**Point defects in crystals that contain copper: distance to the site's neighbours and change in volume per atom**

Each row holds one of 14 point defects in crystals that contain copper, with its distance to the site's neighbours and change in volume per atom as calculated by PET-MAD-S 1.6 in UPET.

| crystal | crystal structure | defect | mean distance to neighbours (Å) | change in volume (%) |
|---|---|---|---|---|
| NaCu4S4 | P-3m1 | 25% Cl | 2.649 | 9.2 |
| Al3Cu4Ru3 | Pm | 25% Pd | 2.683 | 3.4 |
| MgCu5S6 | Cm | 20% Al | 2.280 | 2.8 |
| Al4Cu15 | P4/mmm | 6.67% Li | 2.607 | 0.7 |
| Al4Cu | I4/mmm | Ge-doped, cell of 25 atoms | 2.846 | 0.4 |
| ZrCuSi2 | P4/nmm | Ge-doped, −1% biaxial strain in the (001) plane, cell of 32 atoms | 2.460 | 0.3 |
| Al5Cu3 | Pmm2 | 10% Ga | 2.718 | 0.2 |
| CuAgS | Cmcm | Cd-doped, cell of 24 atoms | 2.525 | 0.0 |
| CuAu | P4/mmm | 12.5% Ag | 2.748 | -0.2 |
| CuRh2Se4 | spinel | As-doped, cell of 28 atoms | 2.436 | -0.3 |
| Cu2O | Pn-3m | 12.5% N | 1.803 | -0.4 |
| Al2Cu2Rh | R3m | 25% Si | 2.600 | -0.8 |
| Cu3Sn | P6_3/mmc | Al-doped, cell of 24 atoms | 2.628 | -2.4 |
| CaCu5 | P6/mmm | 16.7% Ta | 3.016 | -2.4 |

Knowing the distance to the site's neighbours of a crystal here tells little about its change in volume per atom. The distance to the site's neighbours hardly separates NaCu4S4 with 25% Cl (2.649 Å) from Al3Cu4Ru3 with 25% Pd (2.683 Å), yet their changes in volume per atom differ clearly, at 9.2 % and 3.4 %. At 3.016 Å, the distance to the site's neighbours of CaCu5 with 16.7% Ta is the largest in the table. Cu2O with 12.5% N sits at the other end with 1.803 Å.